For 8 films that contain titanium, surface energy and mean nearest-neighbour distance were calculated with MACE-MPA-0 in MACE 0.3.16 and are tabulated below.

| crystal | crystal structure | film | surface energy (J/m²) | mean nearest-neighbour distance (Å) |
|---|---|---|---|---|
| TiAu2(110) | I4/mmm | 4.8 Å | 1.00 | 2.763 |
| Ti2SiGe(010) | Cmmm | 4.3 Å | 1.06 | 2.598 |
| TiSiGe(010) | C2/c | 16.7 Å | 1.45 | 2.597 |
| HfTi3(110) | P4/mmm | 10.6 Å | 1.48 | 2.775 |
| TiCu(001) | P4/nmm | 11.7 Å | 2.15 | 2.602 |
| TiSi(100) | Pnma | 12.9 Å | 2.30 | 2.443 |
| ZrTiN2(11-20) | R-3m | 6.3 Å | 2.39 | 2.076 |
| Zr2TiN3(10-10) | P-3m1 | 5.5 Å | 2.45 | 2.056 |

The mean nearest-neighbour distance ranges from 2.056 Å for Zr2TiN3(10-10) to 2.775 Å for HfTi3(110). Surface energy and mean nearest-neighbour distance tend to move in opposite directions across the table. Counter to this, the mean nearest-neighbour distance of HfTi3(110) (2.775 Å) is larger than that of Ti2SiGe(010) (2.598 Å), although HfTi3(110) has the higher surface energy (1.48 J/m² against 1.06 J/m²).